We calculated the mean nearest-neighbour distance and density of 8 crystals that contain carbon with SevenNet-l3i5 in SevenNet 0.13.0. The results are collected in the table below. The column with the mean atomic mass was not calculated. It is obtained from the formula of each crystal.

| crystal | mean nearest-neighbour distance (Å) | mean atomic mass (u) | density (g/cm³) |
|---|---|---|---|
| TiC2O6 (C222) | 1.43 | 19 | 2.71 |
| Si4GeSnC2 (Pm) | 1.95 | 41 | 4.11 |
| NbSiC2 (P3m1) | 1.95 | 36 | 4.86 |
| Ga2BC2 (I4/mmm) | 1.68 | 35 | 5.34 |
| AlInTeC (R3m) | 2.30 | 70 | 5.83 |
| Zr2HfSiC4 (P3m1) | 2.09 | 55 | 5.99 |
| In2TeC (R3m) | 2.39 | 92 | 6.08 |
| LuYRu6C4 (P6/mmm) | 2.26 | 77 | 10.13 |

When the crystals are compared by mean nearest-neighbour distance, those with a larger mean nearest-neighbour distance mostly also have a higher mean atomic mass. Compare AlInTeC and LuYRu6C4. AlInTeC has the larger mean nearest-neighbour distance, 2.30 Å against 2.26 Å. Its mean atomic mass, however, is lower: 70 u against 77 u. The mean nearest-neighbour distance is largest for In2TeC, at 2.39 Å, and smallest for TiC2O6, at 1.43 Å.